Here we list volume per atom, shear modulus and bulk modulus for 10 crystals that contain titanium. The calculations used rigid-ion Morse and were run in LAMMPS.

```
crystal	structure	volume per atom (Å³)	shear modulus (GPa)	bulk modulus (GPa)
TiCo2SnO6	R3	11.0	66.2	148
BaSc2TiO6	Imm2	12.9	60.9	137
Ca2ZrTiO6	P4mm	12.8	82.5	154
Sr3TiO5	I4/mcm	15.7	35.6	62
Zr2TiSnO8	C222	13.3	72.0	188
Ca4Ti2SiGeO12	I4/mmm	10.7	111.1	197
TiGeO4	Pmmm	9.9	145.9	253
TiO2	Pbca	10.8	110.0	209
BaCa3Ti4O12	Im-3m	11.8	87.7	173
Ti2MnZnO6	R3	10.8	70.5	152
```

The bulk modulus is highest for TiGeO4 and lowest for Sr3TiO5. The values are 253 GPa and 62 GPa. Sorting by bulk modulus roughly sorts by shear modulus too. Crystals with a higher bulk modulus mostly have a higher shear modulus. Zr2TiSnO8 is an exception. Its bulk modulus is higher than that of Ca2ZrTiO6 (188 GPa against 154 GPa). Yet its shear modulus is lower: 72.0 GPa against 82.5 GPa.